The table below lists the density and degree of spin polarisation near the Fermi level of 11 crystals that contain arsenic, as I calculated them with PBEsol in GPAW.

<table>
<tr><th>crystal</th><th>density (g/cm³)</th><th>degree of spin polarisation (%)</th></tr>
<tr><td>Mn2AsP (Pmc2_1)</td><td>7.08</td><td>53.73</td></tr>
<tr><td>MnAs (zinc blende)</td><td>5.16</td><td>4.58</td></tr>
<tr><td>RbFe2As2 (I4/mmm)</td><td>5.80</td><td>63.92</td></tr>
<tr><td>RbSrFe4As4 (C2/m)</td><td>6.18</td><td>32.70</td></tr>
<tr><td>VCrAs2 (P-3m1)</td><td>6.81</td><td>2.27</td></tr>
<tr><td>Co2As (P4/nmm)</td><td>9.01</td><td>58.85</td></tr>
<tr><td>LaCoAsO (P4/nmm)</td><td>7.16</td><td>26.55</td></tr>
<tr><td>MnAs (Pnma)</td><td>7.92</td><td>44.22</td></tr>
<tr><td>CoAs (wurtzite)</td><td>7.76</td><td>28.03</td></tr>
<tr><td>Mn2AsP (P-6m2)</td><td>6.58</td><td>19.79</td></tr>
<tr><td>RbZrFeAs2 (I-4m2)</td><td>5.02</td><td>94.27</td></tr>
</table>

The degree of spin polarisation near the Fermi level ranges from 2.27 % for VCrAs2 to 94.27 % for RbZrFeAs2. There is no clear tendency linking the degree of spin polarisation near the Fermi level with the density among these crystals. I split the table into the 3 crystals that contain rubidium and the others. The mean degree of spin polarisation near the Fermi level is 63.63 % for the first group and 29.75 % for the second.